Computed volume per atom, formation energy and density for a set of crystals that contain palladium

This table contains 15 crystals that contain palladium. Their volume per atom, formation energy and density were not taken from experiment but calculated with PBEsol in VASP.

```
crystal             volume per atom (Å³)  formation energy (eV/atom)  density (g/cm³)
MnFe2Pd4Pt5 (Pmm2)                14.250                     -0.1856            15.22
MnNi3PdPt3 (P4mm)                 12.953                     -0.0965            14.79
ZnNiAuPd (F-43m)                  13.697                     -0.1993            12.96
NiPdIr2Si3Ge (Pm)                 14.055                     -0.5913            10.43
Co2Pd (P-6m2)                     11.994                      0.1006            10.35
FePd (P-3m1)                      13.268                      0.0618            10.15
MnFeCo3Pd3 (P2/m)                 12.529                      0.0331            10.05
LiAgPd2 (Heusler)                 14.650                     -0.1665             9.28
EuPd2Sn2 (P4/nmm)                 21.999                     -0.7712             9.09
CuPdSb2 (P-3m1)                   19.615                     -0.2545             8.75
Mn2NiPd (I4/mmm)                  13.210                      0.0278             8.64
Pd2SiGe (P2_1/m)                  15.200                     -0.5654             8.56
PdPtS2 (I4_122)                   18.335                     -0.4335             8.28
In8CdPd (C222)                    24.527                     -0.0789             7.70
La2PdSi6 (Amm2)                   19.851                     -0.5356             5.14
```

The volume per atom ranges from 11.994 Å³ for Co2Pd to 24.527 Å³ for In8CdPd. For most crystals in the table, a larger volume per atom is accompanied by a lower formation energy. An exception to this tendency is In8CdPd: its volume per atom is larger than that of NiPdIr2Si3Ge (24.527 Å³ against 14.055 Å³), yet its formation energy is higher (-0.0789 eV/atom against -0.5913 eV/atom). MnFe2Pd4Pt5 and NiPdIr2Si3Ge have nearly the same volume per atom (14.250 Å³ and 14.055 Å³), but clearly different values of the formation energy (-0.1856 eV/atom and -0.5913 eV/atom). When the table is divided into the 4 crystals that contain manganese and the rest, mean values of the volume per atom of 13.236 Å³ and 17.017 Å³ are found.